The table lists the minimum direct gaps of 11 crystals of four elements, calculated with mBJ in VASP. Relaxation of the structures had been carried out beforehand with PBEsol. Unlike the other values, the mean atomic mass was not calculated but taken from the formula.

| crystal | mean atomic mass (u) | minimum direct gap (eV) |
|---|---|---|
| NaAgH2O2 (Pma2) | 27 | 3.00 |
| SnPbBi2O6 (R32) | 84 | 1.70 |
| CsTlP2S6 (Imm2) | 59 | 2.59 |
| Zn2GePbO6 (R3) | 51 | 1.44 |
| LuScAl2O6 (I-42m) | 37 | 4.33 |
| Sr3HfSnO7 (I4mm) | 56 | 5.03 |
| Si2GeSnO8 (C2/m) | 31 | 4.16 |
| CsSeCN (Pnma) | 59 | 4.63 |
| KYSn2O6 (I-42m) | 46 | 3.47 |
| TiSi2SnO8 (Immm) | 29 | 3.14 |
| CaZrAl2O6 (P4/mmm) | 28 | 3.31 |

For the crystals listed, the mean atomic mass shows no clear dependence on the minimum direct gap. At the ends of the range of the minimum direct gap stand Sr3HfSnO7 (5.03 eV) and Zn2GePbO6 (1.44 eV).